Calculated band gap and volume per atom of crystals with the spinel structure

Here we look at 11 crystals with the spinel structure. Their band gap and volume per atom were calculated with revTPSS, using VASP 6.6.1, and are collected in the table.

| crystal | band gap (eV) | volume per atom (Å³) |
|---|---|---|
| Mg2SiO4 | 4.99 | 9.50 |
| Mg2GeO4 | 3.34 | 10.14 |
| Mg2SnO4 | 1.97 | 11.47 |
| In2CdS4 | 1.36 | 23.45 |
| Y2CdS4 | 1.23 | 25.51 |
| La2CdS4 | 1.20 | 28.94 |
| Sc2CdS4 | 1.06 | 22.45 |
| FeNi2O4 | 0.00 | 9.86 |
| Cr2FeO4 | 0.00 | 10.47 |
| Mn2FeO4 | 0.00 | 10.67 |
| Ga2FeO4 | 0.00 | 10.69 |

The volume per atom ranges from 9.50 Å³ for Mg2SiO4 up to 28.94 Å³ for La2CdS4. Knowing the band gap of a crystal here tells us little about its volume per atom. The volume per atom increases steadily down the group: Sc2CdS4 22.45 Å³, Y2CdS4 25.51 Å³, La2CdS4 28.94 Å³. If we separate the 4 crystals that contain sulfur from the rest, the mean volume per atom is 25.09 Å³ for the first group and 10.40 Å³ for the second.